Young's modulus and minimum optical phonon frequency of crystals of three elements: calculated values

For each of 8 crystals of three elements, the table gives the Young's modulus and minimum optical phonon frequency as calculated with PW91 in SIESTA.

```
crystal,Young's modulus (GPa),min. optical phonon at Γ (cm⁻¹)
RuWO4 (Cmmm),272.4,120.47
Al2CuAg (Imm2),100.0,95.77
ZnGeN2 (R3m),173.4,114.01
KAgCl2 (P-3m1),18.4,62.60
HgCdTe2 (P3m1),36.3,19.51
Na3BrCl2 (P-6m2),24.0,18.96
KBaI3 (P4/mbm),9.4,-37.24
TaNbBi2 (Imm2),114.7,77.52
```

The Young's modulus and the minimum optical phonon frequency tend to move together in this set: crystals with a higher Young's modulus usually have a higher minimum optical phonon frequency. Against this trend, HgCdTe2 has a minimum optical phonon frequency of 19.51 cm⁻¹, which is lower than the 62.60 cm⁻¹ of KAgCl2, although its Young's modulus of 36.3 GPa is higher than the 18.4 GPa of KAgCl2. At the top of the Young's modulus range is RuWO4 with 272.4 GPa, and at the bottom is KBaI3 with 9.4 GPa. The phonon frequencies follow the usual convention: an imaginary frequency is written as a negative value, and any such value shows that this form of the structure is not stable.